For 7 crystals of four elements, the table gives band gap, maximum zone-centre phonon frequency without LO shift, minimum optical phonon frequency and mean nearest-neighbour distance. The values come from HSE06 calculations that I run in the unnamed code.

```
crystal     structure  band gap (eV)  max. phonon at Γ, no LO shift (cm⁻¹)  min. optical phonon at Γ (cm⁻¹)  mean nearest-neighbour distance (Å)
NaGa2AgTe4        I-4            1.6                                207.26                               29                                 2.71
MgAg2GeSe4        I-4            1.6                                276.95                               27                                 2.47
InAgGeSe4         I-4            1.9                                280.55                               47                                 2.45
AlGaCu2Se4        I-4            1.8                                352.87                               63                                 2.42
Ga2TeSeS           Cc            2.8                                355.26                               47                                 2.39
Ba2LaRuO6         P-1            2.2                                759.41                               43                                 2.15
Ba2TaAlO6       Fm-3m            5.2                                798.08                              138                                 2.15
```

On the whole, the maximum zone-centre phonon frequency without LO shift falls as the mean nearest-neighbour distance rises: where the mean nearest-neighbour distance is larger, the maximum zone-centre phonon frequency without LO shift tends to be lower.